### Calculated outward shift of the neighbours and maximum shift of a host atom of point defects in crystals that contain carbon

The table that follows gathers 14 point defects in crystals that contain carbon together with their outward shift of the neighbours and maximum shift of a host atom. The values are not measured but calculated, with GFN1-xTB as implemented in tblite.

\begin{tabular}{lrrrr}
\hline
crystal & crystal structure & defect & mean outward shift of neighbours (Å) & max. shift of a host atom (Å) \\
\hline
Ti2CN & R-3m & C-on-N antisite, cell of 28 atoms & 0.00 & 0.029 \\
Ti4CN & Cmmm & N vacancy, cell of 23 atoms & -0.02 & 0.111 \\
Si4SnC5 & R3m & Sn-on-Si antisite (site 1 of 4), cell of 40 atoms & 0.18 & 0.236 \\
Ti8C5 & R-3m & C vacancy (site 3 of 3), cell of 25 atoms & -0.01 & 0.023 \\
VC & rock salt & V vacancy, cell of 31 atoms & 0.02 & 0.032 \\
TiVC2 & R-3m & C vacancy, cell of 27 atoms & -0.02 & 0.056 \\
TiC & rock salt & Ti vacancy, cell of 31 atoms & 0.07 & 0.066 \\
Ti2C & Fd-3m & C vacancy, cell of 23 atoms & -0.01 & 0.037 \\
V2C & CdI2 type & V vacancy, +2.25\% biaxial strain in the (0001) plane, cell of 26 atoms & 0.07 & 0.073 \\
Ti7WC4 & R3m & C vacancy (next to 5 Ti and 1 W), cell of 23 atoms & -0.03 & 0.059 \\
GeC & P3m1 & C vacancy (site 3 of 5), cell of 29 atoms & -0.08 & 0.103 \\
Ti3CN2 & P2\_1/m & Ti vacancy (next to 2 C and 4 N), cell of 23 atoms & 0.09 & 0.139 \\
Si3GeSnC3 & P3m1 & C vacancy (site 1 of 3), cell of 31 atoms & -0.25 & 1.237 \\
SiC2 & P3m1 & C vacancy (site 1 of 4), −1.2\% biaxial strain in the (0001) plane, cell of 23 atoms & 0.38 & 0.560 \\
\hline
\end{tabular}

For these crystals, maximum shift of a host atom and outward shift of the neighbours seem to vary independently of one another. No crystal in the table exceeds the C vacancy in SiC2 in outward shift of the neighbours (0.38 Å), and none falls below the C vacancy in Si3GeSnC3 (−0.25 Å).